For 14 films with (10-10) faces I calculated the density of states near the Fermi level and net spin moment per atom with PBE, running the calculations in GPAW 26.7.0. The table lists the results.

| crystal | crystal structure | film | DOS within 0.2 eV of the Fermi level (states/eV per atom) | net moment per atom (μB) |
|---|---|---|---|---|
| CoPt(10-10) | R-3m | 3.9 Å | 1.365 | 1.222 |
| Ti9Nb2(10-10) | – | 14 Å, Nb at the surface | 1.244 | 0.047 |
| CoRu4(10-10) | – | 12 Å, Co at the surface | 1.209 | 0.319 |
| Co4Rh(10-10) | – | 11 Å, Rh at the surface | 1.009 | 1.515 |
| Co(10-10) | hcp | 13.0 Å | 0.923 | 1.675 |
| ZnCo(10-10) | P6/mmm | 11.3 Å | 0.810 | 0.668 |
| FeGe(10-10) | P6/mmm | 15.8 Å | 0.786 | 0.770 |
| MnNiTe2(10-10) | P-3m1 | 3.5 Å | 0.690 | 0.987 |
| TiCrSe2(10-10) | P-3m1 | 9.5 Å | 0.584 | 1.027 |
| MnBi(10-10) | – | 11 Å, Bi at the surface | 0.512 | 1.780 |
| CrSb(10-10) | NiAs type | 13.9 Å | 0.509 | 1.440 |
| Nb2MoN3(10-10) | – | 8 Å, Mo at the surface | 0.503 | 0.207 |
| Ta3V2N5(10-10) | – | 8 Å, V at the surface | 0.443 | 0.299 |
| Zn3CuO4(10-10) | – | 11 Å, Cu at the surface | 0.320 | 0.091 |

In this table MnBi(10-10) reaches the largest net spin moment per atom, 1.780 μB, while Ti9Nb2(10-10) has the smallest net spin moment per atom, 0.047 μB. In this table I see no clear relation between the net spin moment per atom and the density of states near the Fermi level.